The table gives the Poisson's ratio, volume per atom and Young's modulus of 9 crystals that contain barium, all of which I computed at the CHGNet 0.3.0 level using the chgnet package.

```
crystal           structure  Poisson's ratio  volume per atom (Å³)  Young's modulus (GPa)
Ba2NbFeO6            P4/mmm            0.293                14.017                 161.15
Ba2NbFeO6              Amm2            0.298                14.059                 143.48
BaZrO3     cubic perovskite            0.299                15.403                 179.57
BaCaHf2O6              Pmm2            0.304                14.495                 164.01
BaSnO3     cubic perovskite            0.304                14.687                 140.22
Ba2SnO4              I4/mmm            0.308                17.094                 104.34
BaTaO3     cubic perovskite            0.355                14.111                 123.36
BaCaMn2O6            P4/mmm            0.395                12.007                  66.54
BaMoO3     cubic perovskite            0.413                14.348                  60.44
```

Within this table, the volume per atom and the Young's modulus appear to be unrelated.